Below are 14 films with (110) faces with their surface energy and mean nearest-neighbour distance. All values come from SevenNet-l3i5 calculations run in SevenNet 0.13.0.

\begin{tabular}{lrrrr}
\hline
crystal & crystal structure & film & surface energy (J/m²) & mean nearest-neighbour distance (Å) \\
\hline
Ir(110) & fcc & 12.2 Å & 2.77 & 2.689 \\
Al2Au(110) & antifluorite & 6.4 Å & 1.01 & 2.603 \\
SnS2(110) & Fd-3m & 10.5 Å & 0.27 & 2.544 \\
BaO(110) & rock salt & 7.9 Å & 0.59 & 2.508 \\
Ta3Co2Mo(110) & Fmm2 & 8.5 Å & 2.19 & 2.487 \\
CrSi2(110) & I4/mmm & 8.6 Å & 1.60 & 2.443 \\
Fe(110) & bcc & 9.8 Å & 1.52 & 2.442 \\
GaAgSe2(110) & I-42d & 4.2 Å & 0.23 & 2.410 \\
FeNi2Pt(110) & Pmmm & 4.2 Å & 1.61 & 2.374 \\
Mn3Al(110) & Fm-3m & 4.0 Å & 1.74 & 2.298 \\
Zr5CN4(110) & I4/mmm & 6.9 Å & 1.34 & 2.260 \\
MgZnO2(110) & P4/mmm & 10.7 Å & 0.68 & 2.129 \\
ZnO(110) & rock salt & 10.7 Å & 1.37 & 2.091 \\
TiC(110) & zinc blende & 6.7 Å & 1.79 & 1.981 \\
\hline
\end{tabular}

The mean nearest-neighbour distance is largest for Ir(110) and smallest for TiC(110), with values of 2.689 Å and 1.981 Å. In this set, the mean nearest-neighbour distance does not follow the surface energy in any clear way.